Each row of the table is one of 11 point defects in crystals that contain aluminium. The columns hold maximum atomic spin moment and maximum gap near the Fermi level. These were obtained from calculations with RPBE in SIESTA. The structures used here come from a prior relaxation with PBEsol.

```json
[
  {"crystal": "Al2O3", "crystal structure": "R-3c", "defect": "H interstitial, cell of 41 atoms", "max. spin moment of an atom (μB)": 0.42, "max. gap near the Fermi level (eV)": 2.499},
  {"crystal": "Al2GaN3", "crystal structure": "P3m1", "defect": "Cd-doped, cell of 24 atoms", "max. spin moment of an atom (μB)": 0.29, "max. gap near the Fermi level (eV)": 2.180},
  {"crystal": "Li2AlGaO4", "crystal structure": "C222_1", "defect": "12.5% Ti", "max. spin moment of an atom (μB)": 0.67, "max. gap near the Fermi level (eV)": 4.115},
  {"crystal": "ScAl5N6", "crystal structure": "Cm", "defect": "C-doped, cell of 36 atoms", "max. spin moment of an atom (μB)": 0.40, "max. gap near the Fermi level (eV)": 3.139},
  {"crystal": "ScAl3Ga2N6", "crystal structure": "Cm", "defect": "N vacancy (site 3 of 6), cell of 35 atoms", "max. spin moment of an atom (μB)": 0.31, "max. gap near the Fermi level (eV)": 1.559},
  {"crystal": "AlInP2", "crystal structure": "P-4m2", "defect": "P vacancy, cell of 31 atoms", "max. spin moment of an atom (μB)": 0.23, "max. gap near the Fermi level (eV)": 1.061},
  {"crystal": "AlIn3P4", "crystal structure": "P-43m", "defect": "P interstitial, cell of 33 atoms", "max. spin moment of an atom (μB)": 0.48, "max. gap near the Fermi level (eV)": 0.261},
  {"crystal": "Al3InO6", "crystal structure": "Cm", "defect": "Al vacancy (site 1 of 3), cell of 29 atoms", "max. spin moment of an atom (μB)": 0.68, "max. gap near the Fermi level (eV)": 2.744},
  {"crystal": "Zn2AlGa3O8", "crystal structure": "R-3m", "defect": "Zn vacancy, cell of 27 atoms", "max. spin moment of an atom (μB)": 0.49, "max. gap near the Fermi level (eV)": 2.926},
  {"crystal": "AlGaO3", "crystal structure": "Cm", "defect": "Ga vacancy (6-fold site), cell of 29 atoms", "max. spin moment of an atom (μB)": 0.52, "max. gap near the Fermi level (eV)": 3.321},
  {"crystal": "Al2InP3", "crystal structure": "Imm2", "defect": "P vacancy (next to 3 Al and 1 In), cell of 29 atoms", "max. spin moment of an atom (μB)": 0.20, "max. gap near the Fermi level (eV)": 0.716}
]
```

As a rule, the maximum atomic spin moment is larger in crystals whose maximum gap near the Fermi level is larger. Cd-doped Al2GaN3 and the P interstitial in AlIn3P4 are an example of an exception. Although the maximum gap near the Fermi level of Cd-doped Al2GaN3 is larger, at 2.180 eV against 0.261 eV, its maximum atomic spin moment is smaller, at 0.29 μB against 0.48 μB.